## Electron affinity, band gap and ionisation energy in a set of films that contain phosphorus

Using HSE06 in VASP, the electron affinity, band gap and ionisation energy were calculated for 11 films that contain phosphorus, and these values make up the table below. These calculations start from crystal structures which had been relaxed with PBEsol beforehand.

| crystal | crystal structure | film | electron affinity (eV) | band gap (eV) | ionisation energy (eV) |
|---|---|---|---|---|---|
| Al3AsP2(11-20) | P3m1 | 5.9 Å | 4.979 | 0.98 | 6.0 |
| AlIn2Sb2P(010) | Cm | 6.6 Å | 4.509 | 0.86 | 5.4 |
| GaIn2As2P(11-20) | P3m1 | 6.2 Å | 4.441 | 0.98 | 5.4 |
| AlGa2In2P5(010) | Imm2 | 7.9 Å | 3.911 | 1.81 | 5.7 |
| Al2InAsP2(100) | Imm2 | 8.0 Å | 3.877 | 2.02 | 5.9 |
| Ga4InP5(11-20) | R3m | 7.8 Å | 3.846 | 1.91 | 5.8 |
| AlBP2(11-20) | R3m | 5.3 Å | 3.734 | 1.07 | 4.8 |
| ThHfAg2P2O2(100) | – | 8 Å, Hf at the surface | 3.458 | 0.81 | 4.3 |
| SrCaPBr(110) | P4/mmm | 12.3 Å | 2.480 | 1.18 | 3.7 |
| Li3P(10-10) | P6_3/mmc | 3.6 Å | 2.001 | 1.48 | 3.5 |
| CsKZn2P2(11-20) | – | 8 Å, Cs at the surface | 1.442 | 1.96 | 3.4 |

There is a tendency in the table for a larger electron affinity to go together with a higher ionisation energy, even if not every crystal fits it. An example that breaks the trend is AlIn2Sb2P(010), whose electron affinity of 4.509 eV is larger than the 3.877 eV of Al2InAsP2(100), but whose ionisation energy of 5.4 eV is lower than the 5.9 eV of Al2InAsP2(100). The electron affinity ranges from 1.442 eV for CsKZn2P2(11-20), which has the smallest electron affinity, up to 4.979 eV for Al3AsP2(11-20), which has the largest electron affinity.